Screening of crystals that contain thallium: band gap, volume per atom and formation energy

Calculations with r2SCAN+rVV10 in VASP provided the band gap, volume per atom and formation energy of 18 crystals that contain thallium, which are presented in the following table. Unlike the other columns, the mean atomic mass is not a result of the calculations but is obtained from the formula of each crystal.

```
crystal            mean atomic mass (u)  band gap (eV)  volume per atom (Å³)  formation energy (eV/atom)
TlAgTe2 (I-4m2)                   141.9            0.0                  29.2                       -0.04
TlAgSe2 (I-4m2)                   117.5            0.0                  24.6                       -0.03
Tl3AsSeS2 (Cm)                    118.7            1.1                  27.4                       -0.41
NaTlO2 (R-3m)                      64.8            1.0                  13.2                       -1.31
TlI (rock salt)                   165.6            2.3                  42.3                       -0.91
Li2AlTl (Heusler)                  61.3            0.0                  17.6                       -0.13
TlCu7O4 (P2/m)                     59.4            0.5                  14.2                       -0.51
TlI (P6_3/mmc)                    165.6            3.1                  52.7                       -0.80
TlGeTe3 (P-31m)                   132.0            0.0                  32.1                       -0.08
TlCl (Cmcm)                       119.9            2.6                  29.4                       -1.19
TlMo2BiO6 (Pmm2)                   70.1            0.0                  13.0                       -1.67
TlI (zinc blende)                 165.6            2.8                  59.4                       -0.70
HfTlIrRu (F-43m)                  169.0            0.0                  16.9                       -0.38
NbTl3P2Cl2 (Fmm2)                 104.9            1.1                  29.1                       -0.52
NaTlS2 (R-3m)                      72.9            1.0                  21.8                       -0.75
NaTlSe2 (R-3m)                     96.3            0.4                  24.9                       -0.66
GaTlTeSe (P-6m2)                  120.2            0.0                  30.7                       -0.32
TlI (CsCl type)                   165.6            1.9                  36.9                       -0.91
```

Among the crystals in the table, TlI (zinc blende) has the largest volume per atom, at 59.4 Å³, and TlMo2BiO6 has the smallest volume per atom, at 13.0 Å³. On the whole, a larger volume per atom is accompanied by a higher mean atomic mass. TlCl and HfTlIrRu go against this tendency. TlCl has the larger volume per atom of the two (29.4 Å³ against 16.9 Å³). Yet its mean atomic mass is lower: 119.9 u against 169.0 u. In the sequence NaTlO2 13.2 Å³, NaTlS2 21.8 Å³, NaTlSe2 24.9 Å³, only one element changes, descending one group of the periodic table, and each step raises the volume per atom.